**Computed density of states near the Fermi level, distance to the site's neighbours and change in volume per atom of point defects in crystals that contain ruthenium**

This table records the calculated density of states near the Fermi level, distance to the site's neighbours and change in volume per atom for 9 point defects in crystals that contain ruthenium. All calculations were done with HSE06 in the unnamed code.

```
crystal      crystal structure                      defect  DOS within 0.4 eV of the Fermi level (states/eV per atom)  mean distance to neighbours (Å)  change in volume (%)
NbRu3               Cu3Au type                    16.7% Co                                                        0.8                             2.70                 -2.71
RuO2                  P4_2/mnm  As-doped, cell of 24 atoms                                                        0.2                             1.87                 -1.08
Ru2B3                 P6_3/mmc  Fe-doped, cell of 40 atoms                                                        0.2                             2.10                 -1.04
Nb3Ru                   P4/mmm  Mo-doped, cell of 32 atoms                                                        0.4                             2.75                 -0.39
TiRu                 CsCl type  Mo-doped, cell of 32 atoms                                                        0.2                             2.64                 -0.09
Ru                         hcp                     4.17% V                                                        0.6                             2.64                 -0.04
Al6Ni3PtRu2             P4/mmm  Ag-doped, cell of 48 atoms                                                        0.2                             2.78                  0.66
AlRu                 CsCl type   W-doped, cell of 32 atoms                                                        0.5                             2.58                  0.76
VRu                  CsCl type  Ti-doped, cell of 32 atoms                                                        0.8                             2.59                  1.31
```

Ag-doped Al6Ni3PtRu2 gave the largest distance to the site's neighbours of all the crystals listed (2.78 Å), and As-doped RuO2 gave the smallest distance to the site's neighbours (1.87 Å). The distance to the site's neighbours did not follow the density of states near the Fermi level in any clear way across these crystals.